Computed minimum optical phonon frequency and transverse speed of sound, crystals of space group C2/m

For 10 crystals of space group C2/m I calculated the minimum optical phonon frequency and transverse speed of sound with MACE-MPA-0, using MACE. The results are in the table.

| crystal | min. optical phonon at Γ (cm⁻¹) | transverse speed of sound (km/s) |
|---|---|---|
| ScAlIn2N4 | 112.52 | 4.04 |
| MnFeNi2 | 111.27 | 3.20 |
| Mn2ZnNi4Ge | 104.63 | 2.63 |
| Ta3Nb2C5 | 97.16 | 4.18 |
| Al6CuRu2 | 89.77 | 3.24 |
| CoNiRu2Si8 | 85.74 | 2.99 |
| Mg2CuHg3O6 | 59.47 | 1.91 |
| Fe4Ni3 | 34.44 | 2.48 |
| CuAu5Sn6 | 28.04 | 1.26 |
| Ta2Nb3As5 | −40.62 | 2.32 |

Sorting by minimum optical phonon frequency roughly sorts by transverse speed of sound too, since higher minimum optical phonon frequencies tend to come with higher transverse speeds of sound. One pair that does not fit is MnFeNi2 (minimum optical phonon frequency 111.27 cm⁻¹, transverse speed of sound 3.20 km/s) and Ta3Nb2C5 (minimum optical phonon frequency 97.16 cm⁻¹, transverse speed of sound 4.18 km/s). The minimum optical phonon frequency of MnFeNi2 is higher, and still its transverse speed of sound is lower. Likewise, Mn2ZnNi4Ge does not follow the trend when set against Al6CuRu2: with 104.63 cm⁻¹ its minimum optical phonon frequency is higher than the 89.77 cm⁻¹ of Al6CuRu2, and still its transverse speed of sound is lower (2.63 km/s vs. 3.24 km/s). Of all entries, ScAlIn2N4 comes out with the highest minimum optical phonon frequency (112.52 cm⁻¹). The lowest minimum optical phonon frequency is that of Ta2Nb3As5, at −40.62 cm⁻¹. A negative entry in the phonon column marks an imaginary frequency. I take that as a sign that this form of the structure is not stable.